Calculations with LAK in VASP gave the band gaps of 10 crystals of space group I4/mmm. The table shows the results. Before these calculations, the structures were relaxed with a different method, PBE. The mean atomic mass is not a calculated result. It follows from the formula.

<table>
<tr><th>crystal</th><th>band gap (eV)</th><th>mean atomic mass (u)</th></tr>
<tr><td>Mo</td><td>0.00</td><td>95.95</td></tr>
<tr><td>Hf3TiN4</td><td>0.00</td><td>79.92</td></tr>
<tr><td>Sc2MnS4Cl2</td><td>0.00</td><td>38.22</td></tr>
<tr><td>Hf4WN5</td><td>0.00</td><td>96.78</td></tr>
<tr><td>MnPd3</td><td>0.00</td><td>93.55</td></tr>
<tr><td>Bi2SeO2</td><td>1.01</td><td>105.79</td></tr>
<tr><td>Sr4Bi2O</td><td>1.13</td><td>112.06</td></tr>
<tr><td>Sr4Sb2O</td><td>1.42</td><td>87.14</td></tr>
<tr><td>Sr4As2O</td><td>1.71</td><td>73.76</td></tr>
<tr><td>Sr4P2O</td><td>1.75</td><td>61.20</td></tr>
</table>

In the series Sr4P2O 1.75 eV, Sr4As2O 1.71 eV, Sr4Sb2O 1.42 eV, Sr4Bi2O 1.13 eV, one element moves down its group. The band gap decreases with each step. In this set, the band gap does not follow the mean atomic mass in any clear way. The mean band gap is 1.40 eV for the 5 crystals that contain oxygen. It is 0.00 eV for the remaining ones.